I calculated the maximum gap near the Fermi level and maximum atomic spin moment of 8 point defects in crystals that contain oxygen with TASK in VASP and list the results in the table below. The geometries come from an earlier relaxation with r2SCAN, not from the method used for the properties.

```
crystal       crystal structure                               defect  max. gap near the Fermi level (eV)  max. spin moment of an atom (μB)
TiVO3                       R3c           Mg-doped, cell of 40 atoms                                0.65                              2.34
MgZnAl2Ga2O8               Imm2  Mg-on-Ga antisite, cell of 28 atoms                                5.66                              0.15
MgSiO3                     C2/c                               25% Sb                                2.88                              0.25
BaWO4                    I4_1/a           Cs-doped, cell of 24 atoms                                5.72                              0.12
ZrO2                     Pca2_1                             12.5% Ca                                4.30                              0.46
Ba2TiSnO6                 Fm-3m                              4.17% P                                1.82                              0.37
Sr2In2O5                   Ima2            P-doped, cell of 36 atoms                                1.76                              0.41
Ta3NbO10                     Cm                                10% N                                1.74                              0.60
```

I observe a tendency for the maximum atomic spin moment to decrease as the maximum gap near the Fermi level increases, with some exceptions. An exception is found for ZrO2 with 12.5% Ca and Ba2TiSnO6 with 4.17% P: the maximum gap near the Fermi level of ZrO2 with 12.5% Ca is larger (4.30 eV against 1.82 eV), yet its maximum atomic spin moment is larger (0.46 μB against 0.37 μB). The maximum atomic spin moment ranges from 0.12 μB for Cs-doped BaWO4 to 2.34 μB for Mg-doped TiVO3.